Effective electron mass and minimum direct gap of sheets that contain selenium

Calculations with r2SCAN in the unnamed code gave effective electron mass and minimum direct gap for 8 sheets that contain selenium, as tabulated below.

| crystal | electron mass (mₑ) | minimum direct gap (eV) |
|---|---|---|
| Ga6Se5S | 0.20 | 2.6 |
| ScBiSb2Se6 | 0.23 | 1.6 |
| As6Te4Se4S | 0.13 | 1.3 |
| Bi6Te4Se4S | 0.12 | 1.5 |
| GaInSe2 | 0.17 | 2.0 |
| HfSe2 | 0.37 | 1.8 |
| Bi2Se3 | 0.16 | 1.5 |
| Sb6Te4Se4S | 0.13 | 1.1 |

The table shows a tendency for minimum direct gap to be larger where effective electron mass is larger. Compare ScBiSb2Se6 and GaInSe2: ScBiSb2Se6 has the larger effective electron mass (0.23 mₑ, 0.17 mₑ), yet its minimum direct gap of 1.6 eV is smaller than that of GaInSe2, 2.0 eV.